The following table holds 9 films with (001) faces together with their surface energy and mean nearest-neighbour distance, all calculated by me with rigid-ion Morse in LAMMPS.

| crystal | crystal structure | film | surface energy (J/m²) | mean nearest-neighbour distance (Å) |
|---|---|---|---|---|
| Ba2MnO3(001) | C2/c | 12.7 Å | 0.880 | 2.26 |
| GeSnO4(001) | I4_1/a | 5.4 Å | 1.041 | 1.79 |
| GeO2(001) | P4_2/mnm | 4.4 Å | 2.821 | 1.75 |
| TiSiO4(001) | P2/c | 8.9 Å | 1.383 | 1.76 |
| GdScO3(001) | Pnma | 5.4 Å | 1.413 | 2.11 |
| MgSiO3(001) | Pnma | 9.7 Å | 1.926 | 1.80 |
| CoO(001) | rock salt | 4.2 Å | 0.988 | 2.12 |
| Sr2TiO4(001) | I4/mmm | 18.8 Å | 0.679 | 2.14 |
| LiFeO2(001) | I4_1/amd | 8.1 Å | 2.210 | 2.00 |

Among these crystals, the surface energy of GeO2(001) is highest, at 2.821 J/m², while that of Sr2TiO4(001) is lowest, at 0.679 J/m². In most cases, the crystal with the larger mean nearest-neighbour distance has the lower surface energy. The tendency does not hold for LiFeO2(001) and TiSiO4(001): although the mean nearest-neighbour distance of LiFeO2(001) (2.00 Å) is larger than that of TiSiO4(001) (1.76 Å), the surface energy of LiFeO2(001) (2.210 J/m²) is higher than that of TiSiO4(001) (1.383 J/m²). Although GeSnO4(001) and MgSiO3(001) have nearly equal mean nearest-neighbour distances, 1.79 Å and 1.80 Å, their surface energies of 1.041 J/m² and 1.926 J/m² are clearly different.